**Computed band gap and net spin moment per atom across crystals that contain lithium**

The following values of band gap and net spin moment per atom were calculated for 8 crystals that contain lithium with HSE06, using VASP. The crystal structures had been relaxed beforehand with PBE. The column of mean atomic mass follows from composition alone.

```
crystal,structure,band gap (eV),mean atomic mass (u),net moment per atom (μB)
CaLiTiH6,F-43m,0.0,11.2,0.111
BaLiTiH6,F-43m,0.0,22.0,0.111
Li3CuF6,P2_1/c,3.7,19.8,0.200
Li3CuF6,Pna2_1,3.7,19.8,0.200
LiFePO4,Pnma,4.1,22.5,0.571
LiFePO4,I-4,3.7,22.5,0.571
Li2MnFeAs2O8,Pmc2_1,2.4,28.7,0.643
LiErO2,I4_1/amd,5.4,51.5,0.750
```

The mean band gap is 3.9 eV among the 4 crystals that contain oxygen and 1.9 eV among the others. As a rule, though with exceptions, the crystals with a larger band gap also have a larger net spin moment per atom. The tendency does not hold for Li3CuF6 (P2_1/c) and Li2MnFeAs2O8. Although Li3CuF6 (P2_1/c) has the larger band gap, 3.7 eV compared with 2.4 eV, its net spin moment per atom of 0.200 μB is smaller than the 0.643 μB of Li2MnFeAs2O8.

Some of these crystals exist only on paper, and calculations of this type do not tell whether all of them can be made.